The table below gives the band gap and electron affinity of 7 films that contain ruthenium, all calculated with r2SCAN in VASP 6.6.1.

```
crystal         crystal structure    film  band gap (eV)  electron affinity (eV)
RuTe2(001)                   Pa-3   9.6 Å          0.632                    4.29
RuPSe(010)                 P2_1/c   5.9 Å          0.345                    4.72
RuS2(001)                    Pnnm  14.4 Å          0.303                    4.70
CaRu2O6(11-20)              P-31m  10.4 Å          0.266                    5.10
TiRuTe(110)          half-Heusler   4.3 Å          0.265                    3.81
RuAs4(010)                 P2_1/c  10.2 Å          0.227                    4.72
NbRuSb(110)          half-Heusler   8.7 Å          0.179                    4.08
```

The electron affinity is largest for CaRu2O6(11-20) (5.10 eV) and smallest for TiRuTe(110) (3.81 eV). I see no clear link between the electron affinity and the band gap here.